# Point defects in crystals that contain zinc and their distance to the site's neighbours, change in volume per atom and maximum gap near the Fermi level

This covers 8 point defects in crystals that contain zinc. For each one the table gives distance to the site's neighbours, change in volume per atom and maximum gap near the Fermi level, calculated with PBE in VASP.

```
crystal,crystal structure,defect,mean distance to neighbours (Å),change in volume (%),max. gap near the Fermi level (eV)
ScZnInO4,R3m,"Pb-doped, cell of 28 atoms",2.22,3.4,0.6
MgZnO2,P4/mmm,"In-doped, +3% biaxial strain in the (001) plane, cell of 32 atoms",2.22,2.3,0.9
Mg6ZnO7,R-3m,4.76% Cl,2.59,7.1,1.8
ZnCdSeS,P3m1,"Br-doped, cell of 32 atoms",2.81,1.7,0.8
Zn4Cd4Te7Se,Pm,12.5% Al,2.71,1.3,0.6
MgZn3O4,Pm-3m,"In-doped, cell of 32 atoms",2.21,3.6,0.7
ZnCO3,R-3c,"Sb-doped, cell of 30 atoms",2.47,8.1,2.4
ZnO,wurtzite,12.5% Ga,1.93,1.3,0.5
```

Maximum gap near the Fermi level and change in volume per atom tend to go together. Where the maximum gap near the Fermi level is larger, the change in volume per atom is usually larger too. The trend breaks for In-doped MgZnO2 and In-doped MgZn3O4. Their maximum gaps near the Fermi level are 0.9 eV and 0.7 eV, their changes in volume per atom 2.3 % and 3.6 %. So In-doped MgZnO2 has the larger maximum gap near the Fermi level but a smaller change in volume per atom. The largest maximum gap near the Fermi level in the table belongs to Sb-doped ZnCO3 (2.4 eV). The smallest belongs to ZnO with 12.5% Ga (0.5 eV).